Calculated mean nearest-neighbour distance and minimum direct gap of crystals that contain magnesium

So far I have finished 11 crystals that contain magnesium. The table shows their mean nearest-neighbour distance and minimum direct gap, all calculated with HSE06 in the unnamed plane-wave code.

\begin{tabular}{lrrr}
\hline
crystal & structure & mean nearest-neighbour distance (Å) & minimum direct gap (eV) \\
\hline
SrMg2As2 & P-3m1 & 2.7818 & 2.32 \\
Mg5Te4S & I-4m2 & 2.7045 & 3.03 \\
Mg5CdS6 & C2/m & 2.5881 & 3.08 \\
Mg2ZnSe2S & Cmc2\_1 & 2.4299 & 3.49 \\
Mg2Zn3SeS4 & I-4m2 & 2.3988 & 3.48 \\
MgGeP2 & I-42d & 2.3832 & 2.11 \\
BaMgF4 & Cmc2\_1 & 2.0846 & 9.23 \\
MgZrO3 & Imma & 2.0350 & 4.78 \\
MgGaInO4 & R3m & 1.9830 & 3.93 \\
MgO2 & Pa-3 & 1.6672 & 6.69 \\
Mg2ZnC3N6 & C2/m & 1.4639 & 4.65 \\
\hline
\end{tabular}

I see a general tendency for a larger minimum direct gap to go with a smaller mean nearest-neighbour distance. I note an exception in Mg5CdS6 compared with MgGeP2: its minimum direct gap is larger (3.08 eV versus 2.11 eV), while its mean nearest-neighbour distance is larger (2.5881 Å versus 2.3832 Å). Of the crystals in the table, BaMgF4 has the largest minimum direct gap (9.23 eV) and MgGeP2 the smallest minimum direct gap (2.11 eV). Whether all of these crystals can actually be made is not shown by calculations like these, and some of them exist only on paper.